Below are 8 films with (010) faces with their density of states near the Fermi level, work function and surface energy. The values come from PBE calculations in GPAW 26.7.0.

| crystal | crystal structure | film | DOS within 0.2 eV of the Fermi level (states/eV per atom) | work function (eV) | surface energy (J/m²) |
|---|---|---|---|---|---|
| TiW5(010) | Cmmm | 6.7 Å | 0.92 | 4.91 | 3.28 |
| TiAl6W(010) | C2/m | 3.8 Å | 1.10 | 4.30 | 1.86 |
| FeCo(010) | Cmmm | 10.1 Å | 0.88 | 4.90 | 2.27 |
| WMo(010) | Cmmm | 11.3 Å | 0.77 | 4.61 | 3.04 |
| ScCoSi(010) | Pnma | 4.0 Å | 0.97 | 3.42 | 1.94 |
| CaZnCd(010) | Ima2 | 16.0 Å | 0.60 | 2.87 | 0.79 |
| TiTa(010) | Cmmm | 13.9 Å | 1.78 | 4.52 | 2.05 |
| HfTiSi4(010) | Amm2 | 7.2 Å | 0.72 | 4.53 | 1.90 |

The extremes of work function are TiW5(010) with 4.91 eV and CaZnCd(010) with 2.87 eV. There is a general tendency for the surface energy to increase with the work function. TiAl6W(010) and ScCoSi(010) go against this: TiAl6W(010) has the larger work function (4.30 eV against 3.42 eV), yet its surface energy is lower (1.86 J/m² against 1.94 J/m²). WMo(010) (4.61 eV) and HfTiSi4(010) (4.53 eV) are close in work function. Their surface energies, 3.04 J/m² and 1.90 J/m², are not. The mean work function is 4.56 eV over the 4 crystals that contain titanium and 3.95 eV over the remainder.